All values in the following table come from PBE+D3 calculations in CP2K and give the minimum direct gap, formation energy and density of 11 crystals of space group C2/m.

| crystal | minimum direct gap (eV) | formation energy (eV/atom) | density (g/cm³) |
|---|---|---|---|
| Al2O3 | 4.85 | -3.0397 | 3.57 |
| CaMgCl4 | 4.64 | -2.2009 | 2.26 |
| MgZnCl4 | 4.42 | -1.5586 | 2.91 |
| Li2AgBr3 | 2.69 | -1.3333 | 4.55 |
| Cd2As2O7 | 1.85 | -1.1757 | 5.15 |
| InAgCl4 | 1.75 | -1.0144 | 3.97 |
| NaTlSb2S4 | 0.80 | -0.6056 | 5.00 |
| NaTlSb2Se4 | 0.76 | -0.5462 | 5.94 |
| Sb2S3 | 0.76 | -0.2638 | 4.46 |
| NaTlSb2Te4 | 0.70 | -0.3804 | 6.23 |
| Bi4PBrO4 | 0.26 | -0.7717 | 8.46 |

As a rule of thumb for this table, a higher density goes along with a smaller minimum direct gap, though not in every case. Cd2As2O7 and Sb2S3 break the pattern: Cd2As2O7 has the higher density of the two (5.15 g/cm³ versus 4.46 g/cm³), and still its minimum direct gap (1.85 eV) is larger than that of Sb2S3 (0.76 eV).